This section collects minimum direct gap, surface energy, ionisation energy and electron affinity for 15 films with (010) faces that contain nitrogen. All values are my own PBEsol results from VASP 6.6.1.

| crystal | crystal structure | film | minimum direct gap (eV) | surface energy (J/m²) | ionisation energy (eV) | electron affinity (eV) |
|---|---|---|---|---|---|---|
| Sc2GaN3(010) | Immm | 8.9 Å | 0.9 | 1.075 | 4.081 | 3.23 |
| Y2ScAlN4(010) | C2/m | 4.9 Å | 0.6 | 2.449 | 3.292 | 2.74 |
| SiGeN2O(010) | Cm | 7.5 Å | 1.7 | 1.986 | 6.489 | 4.84 |
| Sc3InN4(010) | C2/m | 6.4 Å | 1.0 | 2.385 | 4.193 | 3.18 |
| Y4InN5(010) | Immm | 4.8 Å | 1.1 | 0.989 | 3.418 | 2.31 |
| AlAsN2O(010) | Cc | 11.6 Å | 2.2 | 1.563 | 6.402 | 4.22 |
| NaLiH4N2(010) | Fdd2 | 8.4 Å | 2.3 | 0.219 | 4.022 | 1.69 |
| MgGeN2(010) | Pna2_1 | 13.3 Å | 2.2 | 1.809 | 5.514 | 3.30 |
| TiSiN2O(010) | Cc | 11.6 Å | 1.9 | 1.609 | 5.232 | 3.37 |
| SiGeSnN4(010) | P2_1/m | 7.8 Å | 0.3 | 1.925 | 5.744 | 5.46 |
| InAlN2(010) | Cm | 8.3 Å | 1.1 | 1.733 | 5.409 | 4.32 |
| Al5InN6(010) | C2/m | 8.9 Å | 0.3 | 3.346 | 4.504 | 4.24 |
| Sc2AlIn2N5(010) | Imm2 | 6.8 Å | 1.0 | 1.007 | 4.200 | 3.24 |
| Ga2AsN(010) | Cm | 16.0 Å | 1.1 | 0.653 | 5.164 | 4.15 |
| GaAlN2(010) | Cm | 4.7 Å | 1.6 | 2.235 | 5.530 | 3.88 |

The electron affinity is largest for SiGeSnN4(010) and smallest for NaLiH4N2(010). As a rule, a larger electron affinity goes with a higher ionisation energy in this table, with some exceptions.

Al5InN6(010) goes against this. Its electron affinity is larger than that of MgGeN2(010) (4.24 eV against 3.30 eV), yet its ionisation energy is lower (4.504 eV against 5.514 eV). Another case I noted: the electron affinity of Y2ScAlN4(010) is larger than that of NaLiH4N2(010) (2.74 eV and 1.69 eV), while its ionisation energy, at 3.292 eV, is lower than the 4.022 eV I obtained for NaLiH4N2(010).